Calculations with PW91 in SIESTA yield the maximum gap near the Fermi level and maximum atomic spin moment for 8 point defects in crystals that contain oxygen. These values make up the table.

| crystal | crystal structure | defect | max. gap near the Fermi level (eV) | max. spin moment of an atom (μB) |
|---|---|---|---|---|
| ZrHfO4 | P-4m2 | Hf vacancy, cell of 23 atoms | 2.896 | 0.725 |
| KNa2AuO2 | Pnnm | K vacancy, cell of 23 atoms | 2.013 | 0.143 |
| ZrTiPb2O6 | Amm2 | 8.33% N | 1.504 | 0.659 |
| Mg2ZnCdO4 | P3m1 | Cd vacancy, cell of 31 atoms | 1.141 | 0.506 |
| PdSeO4 | C2/c | 16.7% Ag | 0.819 | 0.325 |
| MgCO3 | R-3c | Mg vacancy, cell of 39 atoms | 4.885 | 0.159 |
| LiPbIO | C2/m | I interstitial, cell of 25 atoms | 1.832 | 0.341 |
| ScNbPb2O6 | Amm2 | 8.33% N | 1.831 | 0.736 |

The maximum atomic spin moment ranges from 0.143 μB for the K vacancy in KNa2AuO2 to 0.736 μB for ScNbPb2O6 with 8.33% N. In these data, the maximum gap near the Fermi level and the maximum atomic spin moment appear unrelated.